## Crystals of three elements: maximum zone-centre phonon frequency without LO shift and mean nearest-neighbour distance

Calculations with PET-OMat-S, run in UPET, supplied the maximum zone-centre phonon frequency without LO shift and mean nearest-neighbour distance of the 14 crystals of three elements collected in the table below. The mean atomic mass listed in the table is not a result of the calculations. It follows directly from the chemical formula.

| crystal | max. phonon at Γ, no LO shift (cm⁻¹) | mean atomic mass (u) | mean nearest-neighbour distance (Å) |
|---|---|---|---|
| Pb2TeSe (P3m1) | 113 | 155 | 3.0259 |
| InAgAu (half-Heusler) | 123 | 140 | 2.8233 |
| Ni2WSb (Heusler) | 157 | 106 | 2.6603 |
| MnZnW (Ama2) | 391 | 101 | 2.4150 |
| Cs2SnBr6 (Fm-3m) | 196 | 96 | 2.9527 |
| GdCr2Ge2 (I4/mmm) | 291 | 81 | 2.5823 |
| LaGa5Fe (P4/mmm) | 233 | 78 | 2.6868 |
| MgHgS2 (P4/mmm) | 262 | 72 | 2.7146 |
| Zr2SiGe (Pmmm) | 321 | 71 | 2.7544 |
| Li2CdPd (Heusler) | 384 | 58 | 2.7152 |
| MnFe2Ni3 (P2/m) | 277 | 57 | 2.4954 |
| Al2NiRh (Heusler) | 323 | 54 | 2.5589 |
| MoTe3O12 (Im-3m) | 913 | 42 | 1.9052 |
| Si5SnC6 (P31m) | 847 | 28 | 1.9153 |

The mean nearest-neighbour distance spans a range from 1.9052 Å for MoTe3O12 up to 3.0259 Å for Pb2TeSe. In most cases, the crystals with the higher maximum zone-centre phonon frequency without LO shift turn out to be the ones with the smaller mean nearest-neighbour distance. Not every crystal follows suit. Although Zr2SiGe exceeds Ni2WSb in maximum zone-centre phonon frequency without LO shift, with 321 cm⁻¹ against 157 cm⁻¹, its mean nearest-neighbour distance of 2.7544 Å is larger than that of Ni2WSb, which is 2.6603 Å.